This table brings together the band gap and formation energy of 6 crystals that contain lithium. The numbers come from calculations with RPBE+D3 in VASP 6.6.1. The mean atomic mass in the table is not a calculated result but follows directly from each formula.

\begin{tabular}{lrrrr}
\hline
crystal & structure & mean atomic mass (u) & band gap (eV) & formation energy (eV/atom) \\
\hline
CaLiBi & P4/nmm & 85 & 0.756 & -0.8656 \\
Li3Sb & P6\_3/mmc & 36 & 0.471 & -0.6302 \\
KLiH2Se2 & P-4m2 & 34 & 2.326 & -0.5594 \\
LiMgBi & P4/nmm & 80 & 0.000 & -0.4550 \\
LiAlSi & P4/nmm & 21 & 0.000 & -0.1770 \\
LiSnP & P4/nmm & 52 & 0.000 & -0.0823 \\
\hline
\end{tabular}

There is a general tendency for a larger band gap to come with a lower formation energy, with some exceptions. Compare KLiH2Se2 with CaLiBi: the band gap is larger for KLiH2Se2 (2.326 eV against 0.756 eV), while the formation energy is higher (-0.5594 eV/atom against -0.8656 eV/atom). The highest formation energy belongs to LiSnP and the lowest formation energy to CaLiBi, with -0.0823 eV/atom and -0.8656 eV/atom respectively.

Keep in mind that RPBE+D3 usually gives band gaps smaller than those found by measurement.